## Computed transverse speed of sound, elastic constant C12 and Young's modulus across crystals that contain titanium

Below are 7 crystals that contain titanium with their transverse speed of sound, elastic constant C12 and Young's modulus. All values were calculated with MACE-MPA-0 using MACE.

```
crystal            transverse speed of sound (km/s)  C12 (GPa)  Young's modulus (GPa)
TiS (I4_1md)                                   4.23      138.2                 207.15
LiTiO2 (R-3m)                                  3.81       80.5                 143.27
TiCo6SiGe5 (P6mm)                              3.41      127.5                 236.02
TiMo3 (R-3m)                                   3.11      192.4                 229.02
Ti5Cu3 (P4/mmm)                                2.79       93.6                 123.14
TiTaSiC (R3m)                                  2.71      137.0                 161.72
CsTi2P2 (I4/mmm)                               2.16       27.8                  43.99
```

The elastic constant C12 of TiMo3 is the highest in the table, at 192.4 GPa, and that of CsTi2P2 the lowest, at 27.8 GPa. On the whole, the Young's modulus rises with the elastic constant C12. For TiS and TiCo6SiGe5 the order is different: TiS has the higher elastic constant C12 (138.2 GPa versus 127.5 GPa), while its Young's modulus (207.15 GPa) is lower than that of TiCo6SiGe5 (236.02 GPa).